### Crystals of four elements with their computed shear modulus and bulk modulus

The table below lists the shear modulus and bulk modulus of 12 crystals of four elements. All values were calculated with PET-OMat-S in UPET.

| crystal | structure | shear modulus (GPa) | bulk modulus (GPa) |
|---|---|---|---|
| Mn2AlAgO4 | I-42m | 29.66 | 108.56 |
| Y2Pt2SiTe | R3m | 31.75 | 87.28 |
| Y2Sc3InAs6 | Cm | 39.07 | 74.04 |
| PdPtSiGe | P2_1/m | 49.00 | 138.62 |
| Al8Ni5Cu2Rh | Cmmm | 65.37 | 151.15 |
| NiIrSiGe | P2_1/m | 66.97 | 165.68 |
| Ni6PtIrSi8 | Pm | 70.19 | 171.40 |
| NbV5CoRh | Pmm2 | 89.80 | 202.94 |
| Nb2V3WC3 | R3 | 97.35 | 223.62 |
| La2CrAlO6 | R-3 | 98.01 | 173.10 |
| ReWMoO9 | P2/m | 105.71 | 165.30 |
| SiGe4PbN8 | C2/m | 131.24 | 181.33 |

There is a general tendency for a higher shear modulus to go with a higher bulk modulus. Do not expect it to hold for every pair. ReWMoO9 runs against this trend. Its shear modulus is higher than that of NbV5CoRh (105.71 GPa against 89.80 GPa), yet its bulk modulus is lower (165.30 GPa against 202.94 GPa). The same kind of exception appears for Y2Sc3InAs6 and Mn2AlAgO4. The shear modulus of Y2Sc3InAs6 is higher (39.07 GPa against 29.66 GPa for Mn2AlAgO4), and still its bulk modulus is lower, with 74.04 GPa compared with 108.56 GPa. Averaged over the 3 crystals that contain platinum, the shear modulus is 50.31 GPa, compared with 80.35 GPa for the rest.